Computed mean nearest-neighbour distance and density in crystals of space group Pmma

In this table you will find 16 crystals of space group Pmma. I computed their mean nearest-neighbour distance and density with PBE, running CP2K 2026.2. One column differs from the others: the mean atomic mass is given by the formula, not by the calculations. Volumes calculated with PBE are usually slightly larger than measured, so the densities end up slightly too low.

```
crystal,mean nearest-neighbour distance (Å),mean atomic mass (u),density (g/cm³)
SiC,1.7638,20.05,3.107
TiMoN2,2.1616,42.96,7.149
WSeO6,1.7826,44.85,4.848
Al4CdCo,2.4834,46.55,4.648
WGeO5,1.8469,48.07,6.264
SiGe,2.4077,50.36,3.792
Si2GeSn,2.4855,61.88,4.146
ZrTiCu2,2.6078,66.55,6.776
ZrTiGe2,2.7231,71.09,6.526
HfNiSi2,2.4472,73.34,8.045
SiSn,2.5842,73.40,4.381
TaNbN2,2.2120,75.47,11.682
NbWCN,2.1623,75.69,11.942
Ti2TaVMo2,2.7092,86.59,8.681
GeSn,2.6455,95.67,5.224
WGe,2.7007,128.24,13.740
```

If we sort the table by mean nearest-neighbour distance, SiC comes at one end with 1.7638 Å and ZrTiGe2 at the other with 2.7231 Å. Where the mean nearest-neighbour distance is larger, the mean atomic mass is mostly higher as well. Compare Si2GeSn and NbWCN. The mean nearest-neighbour distance is 2.4855 Å for Si2GeSn and 2.1623 Å for NbWCN, the mean atomic mass 61.88 u and 75.69 u. Here the crystal with the larger mean nearest-neighbour distance has the lower mean atomic mass, contrary to the trend. Likewise, ZrTiCu2 has a larger mean nearest-neighbour distance than TaNbN2, at 2.6078 Å compared with 2.2120 Å, while its mean atomic mass, 66.55 u, is lower than that of TaNbN2, which is 75.47 u. The mean nearest-neighbour distance hardly separates ZrTiGe2 from WGe, at 2.7231 Å and 2.7007 Å, while the mean atomic mass does, at 71.09 u and 128.24 u.